**Ionisation energy, electron affinity and minimum direct gap of films with (001) faces**

Calculations with PBEsol, run in VASP, provide the ionisation energy, electron affinity and minimum direct gap of the 14 films with (001) faces listed below. The crystal structures used in these calculations had previously been relaxed with PBE.

| crystal | crystal structure | film | ionisation energy (eV) | electron affinity (eV) | minimum direct gap (eV) |
|---|---|---|---|---|---|
| HfO2(001) | rutile | 8.1 Å | 5.272 | 2.084 | 3.2 |
| ScAlO3(001) | C2/m | 19.2 Å | 6.112 | 2.294 | 4.0 |
| YN(001) | rock salt | 12.3 Å | 3.288 | 3.134 | 0.2 |
| Ge(001) | P4_32_12 | 9.0 Å, H-capped | 5.100 | 3.819 | 1.3 |
| SiGe(001) | Pmma | 22.4 Å, H-capped | 4.522 | 3.897 | 0.6 |
| Si(001) | Cmcm | 12.8 Å, H-capped | 4.412 | 3.934 | 0.5 |
| HfTiO4(001) | P2/c | 10.2 Å | 6.817 | 4.059 | 2.8 |
| TiO2(001) | I4_1/amd | 4.9 Å | 6.220 | 4.452 | 2.1 |
| AgCl(001) | rock salt | 16.8 Å | 5.594 | 4.728 | 2.1 |
| PtSnSe(001) | P2_13 | 12.7 Å | 5.143 | 4.743 | 0.5 |
| TaNO(001) | P2_1/c | 10.3 Å | 6.979 | 5.147 | 1.8 |
| Si2SnO6(001) | C2/c | 5.1 Å | 6.946 | 5.150 | 1.9 |
| AlGaS3(001) | C2/m | 20.6 Å | 6.518 | 5.206 | 1.5 |
| Ti3S2O4(001) | – | 7 Å, S at the surface | 6.902 | 5.851 | 1.1 |

As a rule, those crystals whose electron affinity is larger also have an ionisation energy that is higher. An exception is Si(001) compared with HfO2(001). Its electron affinity is larger: 3.934 eV versus 2.084 eV. Its ionisation energy is lower: 4.412 eV versus 5.272 eV. Among the crystals in the table, TaNO(001) has the highest ionisation energy, at 6.979 eV, while YN(001) has the lowest, at 3.288 eV. The 7 crystals that contain oxygen have a mean ionisation energy of 6.464 eV, compared with 4.940 eV for the others.